Below you'll find the densities of 12 crystals of space group Pm that contain silicon. Everything was calculated in SevenNet 0.13.0 at the SevenNet-l3i5 level. Just to be clear, the mean atomic mass comes from the formula, not from the calculations.

```
crystal      mean atomic mass (u)  density (g/cm³)
Ru4Si3Ge                    70.15            8.199
Hf2NiPtSi4                  90.39            9.207
SiGeSnN4                    39.35            4.948
NiPtSi2                     77.49            9.405
Mg3Al2Si3N8                 20.20            3.092
Ni3PdSi4                    49.35            6.357
Zr4Pt3RuSi4                 96.96            9.715
Co2NiPtSi4                  60.50            7.863
NiPd3Si3Ge                  66.85            7.537
CoNi2IrSi4                  60.11            7.835
NiPd3Pt2Si3                 94.71           11.210
Pt8Si5Ge3                  119.93           12.404
```

Roughly speaking, crystals with a higher mean atomic mass tend to have a higher density too. It doesn't hold for Hf2NiPtSi4 compared with NiPtSi2. Its mean atomic mass is higher (90.39 u against 77.49 u), yet its density, at 9.207 g/cm³, is lower than that of NiPtSi2, at 9.405 g/cm³. The 6 crystals that contain platinum have a mean density of 9.967 g/cm³, the rest 6.328 g/cm³.